The values in this table are calculated ionisation energy and mean nearest-neighbour distance for 11 films with (110) faces that contain fluorine, obtained with PBEsol as implemented in the unnamed plane-wave code.

```
crystal          crystal structure                    film  ionisation energy (eV)  mean nearest-neighbour distance (Å)
SrPbF4(110)                      –  8 Å, Pb at the surface                     6.2                               2.3962
K2SiF6(110)                  Fm-3m                   8.6 Å                     8.3                               1.9382
SrGeF6(110)                  Fm-3m                   5.9 Å                     8.5                               1.8689
SrF2(110)                 fluorite                   8.2 Å                     6.6                               2.4140
LiF(110)                 rock salt                   9.9 Å                     7.2                               1.9363
Cs2SiF6(110)                 Fm-3m                   6.3 Å                     7.7                               1.9896
KF(110)                  rock salt                   3.8 Å                     5.9                               2.4558
HfNF(110)             half-Heusler                   5.4 Å                     5.0                               2.1549
MgF2(110)                   rutile                  13.1 Å                     8.9                               1.9571
Cs2PtBr4F2(110)                  –   8 Å, F at the surface                     5.8                               2.4674
Cs3AlF6(110)                 Fm-3m                   9.8 Å                     6.7                               2.1568
```

Crystals with a higher ionisation energy mostly have a smaller mean nearest-neighbour distance. The tendency does not hold for SrF2(110) and HfNF(110). Although the ionisation energy of SrF2(110), 6.6 eV, is higher than that of HfNF(110), 5.0 eV, its mean nearest-neighbour distance of 2.4140 Å is larger than the 2.1549 Å of HfNF(110). Of all entries, MgF2(110) has the highest ionisation energy (8.9 eV) and HfNF(110) the lowest (5.0 eV).